# Volume per atom, band gap and density of crystals of space group Fmm2 that contain arsenic, a worked exercise

Here 8 crystals of space group Fmm2 that contain arsenic are set out with their volume per atom, band gap and density. None of these figures is measured: each was computed with r2SCAN in VASP 6.6.1.

| crystal | volume per atom (Å³) | band gap (eV) | density (g/cm³) |
|---|---|---|---|
| Zn2SnPbSb2As2 | 29.1 | 0.000 | 6.07 |
| Cd2SiSnAs4 | 26.1 | 0.000 | 5.33 |
| AlIn3As2P2 | 25.5 | 1.102 | 4.74 |
| Rb2KAsCl3F3 | 25.2 | 3.709 | 2.95 |
| Ga6Cu2As3PTe4 | 24.6 | 0.431 | 5.53 |
| AlGaIn2As2P2 | 24.2 | 1.183 | 4.62 |
| Al2Ga2SbAs2P | 23.6 | 1.131 | 4.36 |
| Be6BiAsP2 | 15.1 | 0.000 | 4.40 |

Crystals with a larger band gap tend, on the whole, to have a lower density. This does not hold for every pair. Although the band gap of AlIn3As2P2 (1.102 eV) is larger than that of Be6BiAsP2 (0.000 eV), the density of AlIn3As2P2 is higher: 4.74 g/cm³ against 4.40 g/cm³.